**Calculated degree of spin polarisation near the Fermi level, density of states near the Fermi level and net spin moment per atom of crystals of space group R3m**

For each of 8 crystals of space group R3m, the table gives the degree of spin polarisation near the Fermi level, density of states near the Fermi level and net spin moment per atom as calculated with PBEsol in VASP 6.6.1. The geometries were taken from a prior relaxation with PBE.

| crystal | degree of spin polarisation (%) | DOS within 0.2 eV of the Fermi level (states/eV per atom) | net moment per atom (μB) |
|---|---|---|---|
| Mn2CoCuSb2 | 97 | 0.28 | 1.333 |
| AlInCuO4 | 81 | 0.41 | 0.141 |
| LiMnO2 | 73 | 0.71 | 0.990 |
| Mn2CoAgSb2 | 70 | 0.34 | 1.339 |
| Co3Ni2Pt3 | 66 | 1.25 | 0.935 |
| Co3Cu2Pt3 | 51 | 0.79 | 0.766 |
| Ti4CrFe2Ir | 27 | 0.62 | 0.043 |
| CoNi3N | 15 | 1.09 | 0.050 |

No crystal in the table exceeds Mn2CoCuSb2 in degree of spin polarisation near the Fermi level (97 %), and none falls below CoNi3N (15 %). The table shows a broad inverse relation between degree of spin polarisation near the Fermi level and density of states near the Fermi level: a higher degree of spin polarisation near the Fermi level usually accompanies a lower density of states near the Fermi level. The trend does not hold for Co3Ni2Pt3 relative to Ti4CrFe2Ir: degree of spin polarisation near the Fermi level 66 % against 27 %, density of states near the Fermi level 1.25 states/eV per atom against 0.62 states/eV per atom. The crystal with the higher degree of spin polarisation near the Fermi level thus has the higher density of states near the Fermi level. Averaged over the 3 crystals that contain manganese, the degree of spin polarisation near the Fermi level is 80 %. The average over the others is 48 %.